The table lists the mean nearest-neighbour distance, Grüneisen parameter and Debye temperature of 12 crystals that contain gallium. All values were calculated with PBEsol in VASP 6.6.1.

\begin{tabular}{lrrrr}
\hline
crystal & structure & mean nearest-neighbour distance (Å) & Grüneisen parameter at 300 K & elastic Debye temperature (K) \\
\hline
Ga3P2N & P3m1 & 2.15 & 0.97 & 433.7 \\
LiGa & Fd-3m & 2.66 & 1.51 & 365.6 \\
GaInAs2 & R3m & 2.50 & 0.74 & 273.7 \\
Ga3AsP2 & P3m1 & 2.37 & 0.69 & 395.2 \\
GaAlAs2 & P3m1 & 2.45 & 0.60 & 348.6 \\
AlGa3O6 & R3 & 1.91 & 1.39 & 670.5 \\
AlGa2InAs4 & P-42m & 2.49 & 0.62 & 310.2 \\
Ga4AsP3 & P-43m & 2.37 & 0.72 & 404.0 \\
Ca3Ga3GeSn2H3 & R3 & 2.11 & 1.32 & 340.7 \\
Ga2SbP & I-42d & 2.44 & 0.67 & 325.5 \\
TiGa3N4 & Pm-3m & 2.13 & 2.23 & 641.4 \\
Ga4AsP3 & P-4m2 & 2.37 & 0.72 & 404.0 \\
\hline
\end{tabular}

Sort the crystals by mean nearest-neighbour distance. The Debye temperature then mostly falls. So a larger mean nearest-neighbour distance tends to mean a lower Debye temperature. The trend has exceptions. One is Ga4AsP3 (P-43m). Its mean nearest-neighbour distance is 2.37 Å, above the 2.11 Å of Ca3Ga3GeSn2H3. But its Debye temperature, 404.0 K, is higher than the 340.7 K of Ca3Ga3GeSn2H3. The Debye temperature ranges from 273.7 K for GaInAs2 to 670.5 K for AlGa3O6.